Lattice parameter b, lattice parameter c and volume per atom of crystals of space group Pmmn

This table summarizes calculated values of lattice parameter b, lattice parameter c and volume per atom for 11 crystals of space group Pmmn. Each value comes from r2SCAN+SOC, as implemented in the unnamed plane-wave code.

```
crystal  b (Å)  c (Å)  volume per atom (Å³)
Ti2CN    4.272  6.066                  9.79
TiTaC2   4.405  6.210                 10.64
Nb2CN    4.426  6.337                 11.05
Hf2CN    4.567  6.497                 12.03
Zr2CN    4.639  6.593                 12.58
Cu3Sn    5.476  4.787                 14.02
CuAg     4.487  4.737                 14.56
AgPd     4.655  4.858                 16.04
AgPt     4.749  4.873                 16.19
AgAu     4.796  5.040                 17.32
Ag3Sn    6.003  5.200                 18.80
```

On the whole, the volume per atom is larger where the lattice parameter b is larger, although the trend is not strict. Not every pair follows this pattern. Although Zr2CN has a larger lattice parameter b than CuAg, 4.639 Å versus 4.487 Å, its volume per atom of 12.58 Å³ is smaller than that of CuAg, which is 14.56 Å³. In the sequence Ti2CN 4.272 Å, Zr2CN 4.639 Å, Hf2CN 4.567 Å, where only one element changes down a group, the lattice parameter b rises at some steps and falls at others.